The table lists 17 crystals of space group Pm together with their density and volume per atom, as calculated with r2SCAN in GPAW.

<table>
<tr><th>crystal</th><th>density (g/cm³)</th><th>volume per atom (Å³)</th></tr>
<tr><td>Si3Ge3N8</td><td>4.301</td><td>11.42</td></tr>
<tr><td>TaNb2SbO10</td><td>5.603</td><td>13.73</td></tr>
<tr><td>ZnSnO2</td><td>5.988</td><td>14.98</td></tr>
<tr><td>HfTi2NiSi4</td><td>6.057</td><td>15.26</td></tr>
<tr><td>Hf2TiNiSi4</td><td>7.598</td><td>15.73</td></tr>
<tr><td>Ni3Ag3Sn2</td><td>9.648</td><td>15.86</td></tr>
<tr><td>ZrHfTiNbSi4</td><td>6.706</td><td>16.18</td></tr>
<tr><td>Hf3NiSi4</td><td>9.012</td><td>16.27</td></tr>
<tr><td>Si7C</td><td>2.490</td><td>17.39</td></tr>
<tr><td>Mg2ZnCdTe2O2</td><td>5.362</td><td>19.88</td></tr>
<tr><td>Si11Ge5</td><td>3.326</td><td>20.97</td></tr>
<tr><td>Si5Ge3</td><td>3.520</td><td>21.13</td></tr>
<tr><td>In3CuAg2Sn2</td><td>8.061</td><td>22.17</td></tr>
<tr><td>Si3Ge4Sn</td><td>4.445</td><td>23.04</td></tr>
<tr><td>In3Ag3Bi2</td><td>9.117</td><td>24.73</td></tr>
<tr><td>Al2GaInSb2As2</td><td>4.793</td><td>27.37</td></tr>
<tr><td>AlInSbAs</td><td>4.905</td><td>28.65</td></tr>
</table>

None of the other crystals reaches the density of Ni3Ag3Sn2, which is 9.648 g/cm³, and none goes below that of Si7C, which is 2.490 g/cm³. We see no clear relation between the density and the volume per atom in this table.

The density follows directly from two numbers: the mean atomic mass in u and the volume per atom in Å³. Their ratio, times 1.6605, is the density in g/cm³. The density barely separates Hf3NiSi4 from In3Ag3Bi2, at 9.012 g/cm³ and 9.117 g/cm³, while the volume per atom does, at 16.27 Å³ and 24.73 Å³. For the 3 crystals that contain silver, the density comes to 8.942 g/cm³ on average, against 5.293 g/cm³ for the remaining ones.